Notes on crystals of space group R3m: band gap, longitudinal speed of sound and transverse speed of sound

Here are 13 crystals of space group R3m. For each one we give the band gap, longitudinal speed of sound and transverse speed of sound, calculated with LDA in CP2K.

```
crystal      band gap (eV)  longitudinal speed of sound (km/s)  transverse speed of sound (km/s)
Si5Ge3Sn2            0.000                                5.22                              2.87
GaInAsN              0.000                                4.96                              2.56
Ge5Sn2C              0.000                                4.89                              2.90
Al2Ga2Sb3As          0.377                                4.65                              2.68
Zn2TeS               0.218                                4.48                              2.38
Cs2CdSeSO6           3.301                                3.95                              2.07
ZnHgSeS              0.000                                3.73                              1.77
GeSnTeSe             0.255                                3.69                              2.20
Cd2TeS               0.000                                3.63                              1.69
ZnCdTe2              0.776                                3.56                              1.82
CdPbSeS              0.366                                3.53                              1.69
Cd4HgTe5             0.269                                3.21                              1.54
Hg2TeS               0.000                                2.98                              1.29
```

Si5Ge3Sn2 has the highest longitudinal speed of sound in the table, at 5.22 km/s. Hg2TeS has the lowest longitudinal speed of sound, at 2.98 km/s. Compare the longitudinal speed of sound with the transverse speed of sound. On the whole, a higher longitudinal speed of sound comes with a higher transverse speed of sound. The tendency does not always hold. For Si5Ge3Sn2 the longitudinal speed of sound is 5.22 km/s, for Ge5Sn2C it is 4.89 km/s. The transverse speed of sound of Si5Ge3Sn2 is 2.87 km/s, which is lower than the 2.90 km/s of Ge5Sn2C. The 3 crystals that contain mercury have a mean longitudinal speed of sound of 3.31 km/s. For the others the mean is 4.26 km/s. A word on band gaps: LDA usually gives values below the measured ones.